Here are 7 films that contain oxygen with their work function, net spin moment per atom and density of states near the Fermi level. The values were calculated with PW91, using GPAW. For the crystal structures, a relaxation with another method, PBEsol, was done first.

```
crystal         crystal structure                     film  work function (eV)  net moment per atom (μB)  DOS within 0.2 eV of the Fermi level (states/eV per atom)
MgZn2CuO4(010)                  –  11 Å, Cu at the surface                6.10                     0.087                                                      0.314
Mo2SO3(100)                     –    9 Å, S at the surface                5.44                     0.325                                                      0.400
Mo2SeO3(100)                    –   9 Å, Se at the surface                4.97                     0.323                                                      0.416
VO2(100)                        –   11 Å, O at the surface                5.87                     0.333                                                      0.446
V5S2O8(100)                     –   11 Å, S at the surface                5.87                     0.328                                                      0.452
V5Se2O8(100)                    –  11 Å, Se at the surface                5.14                     0.342                                                      0.460
MnO2(001)                  rutile                    7.1 Å                5.63                     0.849                                                      0.519
```

- The net spin moment per atom is largest for MnO2(001) (0.849 μB) and smallest for MgZn2CuO4(010) (0.087 μB).
- There is a tendency for a higher density of states near the Fermi level to go with a larger net spin moment per atom. It is a tendency, not a strict rule.
- An example that does not fit is Mo2SeO3(100), whose density of states near the Fermi level of 0.416 states/eV per atom is higher than the 0.400 states/eV per atom of Mo2SO3(100), while its net spin moment per atom, at 0.323 μB, is smaller than the 0.325 μB of Mo2SO3(100).